# Data: band gaps of crystals of space group I4/mcm that contain oxygen

Calculated band gaps of 7 crystals of space group I4/mcm that contain oxygen are given below. Method: PBE. Program: FLEUR. The crystal structures were relaxed beforehand with PBEsol. Mean atomic masses are taken from the formulas, not from the calculations.

| crystal | mean atomic mass (u) | band gap (eV) |
|---|---|---|
| PbTiO3 | 61 | 1.537 |
| BaZrO3 | 55 | 3.290 |
| LaAlO3 | 43 | 3.593 |
| SrTiO3 | 37 | 1.991 |
| YAlO3 | 33 | 3.713 |
| MgMnO3 | 25 | 0.528 |
| ScAlO3 | 24 | 2.773 |

Band gap: maximum 3.713 eV (YAlO3), minimum 0.528 eV (MgMnO3). No clear connection between band gap and mean atomic mass is apparent here.

The series ScAlO3 2.773 eV, YAlO3 3.713 eV, LaAlO3 3.593 eV replaces one element by the next below it in its group. The band gap rises at some steps and falls at others. Mean band gap: 3.360 eV for the 3 crystals that contain aluminium, 1.837 eV for the rest.

Band gaps from PBE are usually underestimated relative to measurement.